**Point defects in crystals that contain palladium and their calculated outward shift of the neighbours, density of states near the Fermi level, maximum shift of a host atom and defect formation energy**

The table below lists the outward shift of the neighbours, density of states near the Fermi level, maximum shift of a host atom and defect formation energy of 8 point defects in crystals that contain palladium, all of which were calculated with LDA in VASP 6.6.1.

<table>
<tr><th>crystal</th><th>crystal structure</th><th>defect</th><th>mean outward shift of neighbours (Å)</th><th>DOS within 0.4 eV of the Fermi level (states/eV per atom)</th><th>max. shift of a host atom (Å)</th><th>defect formation energy (eV)</th></tr>
<tr><td>PdPtSi2</td><td>Pmn2_1</td><td>Si vacancy (site 2 of 2), +1.6% biaxial strain in the (001) plane, cell of 31 atoms</td><td>0.011</td><td>0.24</td><td>0.1</td><td>1.374</td></tr>
<tr><td>Cu7Pd</td><td>Pmmm</td><td>Cu vacancy (site 1 of 4), cell of 31 atoms</td><td>-0.031</td><td>0.32</td><td>0.1</td><td>1.326</td></tr>
<tr><td>TiMnPd2Sb2</td><td>R3m</td><td>Sb vacancy (site 2 of 2), cell of 23 atoms</td><td>-0.016</td><td>0.51</td><td>0.1</td><td>3.819</td></tr>
<tr><td>PdTeSe</td><td>P3m1</td><td>Pd vacancy, cell of 26 atoms</td><td>0.218</td><td>0.44</td><td>0.4</td><td>1.647</td></tr>
<tr><td>PdPTe</td><td>Cm</td><td>Te-on-Pd antisite, cell of 24 atoms</td><td>0.272</td><td>0.39</td><td>0.8</td><td>1.204</td></tr>
<tr><td>LaGa3Pd</td><td>I-4m2</td><td>Ga vacancy (5-fold site), cell of 24 atoms</td><td>-0.437</td><td>0.55</td><td>0.7</td><td>1.638</td></tr>
<tr><td>TiPd2PtSi4</td><td>Pm</td><td>Si-on-Pt antisite, cell of 32 atoms</td><td>-0.006</td><td>0.42</td><td>0.4</td><td>2.429</td></tr>
<tr><td>SrPd5</td><td>P6/mmm</td><td>Pd vacancy (6-fold site), cell of 35 atoms</td><td>-0.068</td><td>0.82</td><td>0.2</td><td>1.026</td></tr>
</table>

Across this table, the defect formation energy and the maximum shift of a host atom show no clear relation to each other. Within the table, the Sb vacancy in TiMnPd2Sb2 has the highest defect formation energy, at 3.819 eV, while the Pd vacancy in SrPd5 has the lowest, at 1.026 eV. The comparison of the Pd vacancy in PdTeSe with the Ga vacancy in LaGa3Pd shows that a similar defect formation energy (1.647 eV and 1.638 eV) can go along with a distinctly different maximum shift of a host atom (0.4 Å and 0.7 Å). The defects carry no charge, and their energies assume that atoms are exchanged with the pure elements.